# Transverse speed of sound and Poisson's ratio for crystals of two elements

This table gives the transverse speed of sound and Poisson's ratio of 14 crystals of two elements. The values come from rigid-ion Morse calculations run in LAMMPS.

| crystal | transverse speed of sound (km/s) | Poisson's ratio |
|---|---|---|
| SrO (P6_3/mmc) | 1.822 | 0.3891 |
| ZnO (P6_3mc) | 2.584 | 0.3824 |
| ZnO (wurtzite) | 2.597 | 0.3803 |
| SrO (NiAs type) | 2.756 | 0.2787 |
| SiO2 (P6_222) | 2.909 | 0.4292 |
| MgO (zinc blende) | 3.295 | 0.3860 |
| TiO2 (Fd-3m) | 3.628 | 0.3756 |
| CoO (rock salt) | 3.808 | 0.2525 |
| NiO (rock salt) | 4.147 | 0.2500 |
| GeO2 (Pbcn) | 4.750 | 0.2845 |
| Sc2O3 (R-3) | 4.899 | 0.2712 |
| ZrO2 (fluorite) | 5.111 | 0.2734 |
| GeO2 (P4_2/mnm) | 5.164 | 0.2557 |
| TiO2 (Pbca) | 5.185 | 0.2764 |

SiO2 has the highest Poisson's ratio, with 0.4292. NiO has the lowest, with 0.2500. The transverse speed of sound mostly falls as the Poisson's ratio rises. Crystals with a higher Poisson's ratio usually show a lower transverse speed of sound. TiO2 (Pbca) and NiO form an exception. The Poisson's ratio of TiO2 (Pbca) is 0.2764, against 0.2500 for NiO. The transverse speed of sound of TiO2 (Pbca) is 5.185 km/s, which is higher than the 4.147 km/s of NiO. SiO2 is a further exception. Its Poisson's ratio is higher than that of ZnO (P6_3mc), at 0.4292 against 0.3824. Its transverse speed of sound is nevertheless higher, at 2.909 km/s against 2.584 km/s. The Poisson's ratio is almost equal for SrO (NiAs type) (0.2787) and ZrO2 (0.2734). The transverse speed of sound is 2.756 km/s for SrO (NiAs type) and 5.111 km/s for ZrO2.